**Magnesium-doped crystals: substitution energy and change in volume per atom**

The table lists substitution energy and change in volume per atom for 11 magnesium-doped crystals. All values were obtained from r2SCAN calculations in GPAW 26.7.0.

| crystal | crystal structure | defect | substitution energy (eV) | change in volume (%) |
|---|---|---|---|---|
| AlInAs2 | P3m1 | Mg-doped, cell of 36 atoms | 0.4 | 0.62 |
| Si5Ge2C | I-4 | Mg-doped, cell of 32 atoms | 2.5 | 1.80 |
| Li2AgSn | F-43m | Mg-doped, cell of 32 atoms | -0.1 | 1.40 |
| Si4Ge | Cm | Mg-doped, cell of 30 atoms | 2.3 | 1.84 |
| AlAs | zinc blende | Mg-doped, cell of 32 atoms | 0.9 | 0.96 |
| CdGeP2 | I-42d | Mg-doped, cell of 32 atoms | -1.0 | -0.23 |
| ZnCd3O4 | P-43m | Mg-doped, cell of 32 atoms | -2.5 | 0.09 |
| GaAlAs2 | P3m1 | Mg-doped, cell of 36 atoms | 0.9 | 0.83 |
| Si7Ge | R-3m | Mg-doped, cell of 32 atoms | 0.0 | 2.05 |
| InAgS2 | I-42d | Mg-doped, cell of 32 atoms | -1.6 | 0.67 |
| Al6As5P | Pm | Mg-doped, cell of 24 atoms | 1.0 | 1.43 |

With 2.5 eV, the substitution energy of Mg-doped Si5Ge2C is the highest in the set. At the other end, Mg-doped ZnCd3O4 has -2.5 eV. In general, substitution energy and change in volume per atom rise together in this set. This does not hold for Mg-doped Al6As5P and Mg-doped Si7Ge: Mg-doped Al6As5P has the higher substitution energy (1.0 eV against 0.0 eV), but its change in volume per atom is smaller (1.43 % against 2.05 %).